Using rev-vdW-DF2 in Quantum ESPRESSO 7.5, density, volume per atom and effective electron mass were calculated for 13 crystals of space group Cm, and the table gives the results.

| crystal | density (g/cm³) | volume per atom (Å³) | electron mass (mₑ) |
|---|---|---|---|
| Ge7SnSe8 | 5.4 | 24.062 | 0.231 |
| Ge8Se7S | 5.2 | 23.149 | 0.239 |
| Ge4TeSeS2 | 4.9 | 23.575 | 0.240 |
| Ge4Te2SeS | 5.4 | 25.236 | 0.250 |
| GaInS2 | 4.7 | 22.150 | 0.275 |
| GeSn3O4 | 5.9 | 17.425 | 0.315 |
| CdSn3O4 | 6.7 | 16.614 | 0.350 |
| PtSnSe2S2 | 6.6 | 22.542 | 0.350 |
| MgSn3O4 | 5.8 | 15.947 | 0.391 |
| Mg3GeO4 | 4.0 | 10.931 | 0.458 |
| WMoTe2S2 | 7.4 | 22.295 | 0.550 |
| AlB4N5 | 2.5 | 9.309 | 0.883 |
| AlBN2 | 3.0 | 9.096 | 1.536 |

The volume per atom and the effective electron mass tend to move in opposite directions: a crystal whose volume per atom is larger usually has a smaller effective electron mass. WMoTe2S2 runs against this: its volume per atom is larger than that of CdSn3O4 (22.295 Å³ against 16.614 Å³), yet its effective electron mass, 0.550 mₑ, is larger than the 0.350 mₑ of CdSn3O4.

AlBN2 shows the largest effective electron mass here (1.536 mₑ), Ge7SnSe8 the smallest (0.231 mₑ). On average, the effective electron mass is 0.262 mₑ for the 5 crystals that contain selenium and 0.595 mₑ for the others.